### Computed elastic constant C12 and minimum optical phonon frequency for a set of crystals that contain nickel

For 13 crystals that contain nickel, the elastic constant C12 and minimum optical phonon frequency were calculated with PET-OMat-S in UPET 0.3.1, and the table gathers the results.

| crystal | structure | C12 (GPa) | min. optical phonon at Γ (cm⁻¹) |
|---|---|---|---|
| Li4NiRu3O8 | R-3m | 80.92 | -130.03 |
| Ni3Ag3Sn2 | R3m | 105.72 | 29.27 |
| Co10NiAg | P3m1 | 135.39 | 32.47 |
| In2NiAu | P3m1 | 49.81 | 44.59 |
| TiNiBi2Te6 | R3 | 41.20 | 44.81 |
| CdNiSe2 | R3m | 48.27 | 45.06 |
| ErNi4Re | F-43m | 126.60 | 66.51 |
| Fe2NiIr | P4/mmm | 173.86 | 76.80 |
| GaCo2NiN | P4/mmm | 113.61 | 84.72 |
| NiPdSn2 | P-3m1 | 97.45 | 127.42 |
| V3NiSi4 | R3 | 116.04 | 153.76 |
| NiRu2 | P-62m | 171.85 | 164.14 |
| FeNi2 | I4/mmm | 39.75 | 174.47 |

There is no obvious trend linking minimum optical phonon frequency to elastic constant C12 among these crystals. At the top stands FeNi2, whose minimum optical phonon frequency of 174.47 cm⁻¹ is the highest in the table. At the other end lies Li4NiRu3O8, at -130.03 cm⁻¹. Imaginary phonon frequencies appear in the table as negative numbers. Any such entry means the structure, as shown, is not stable.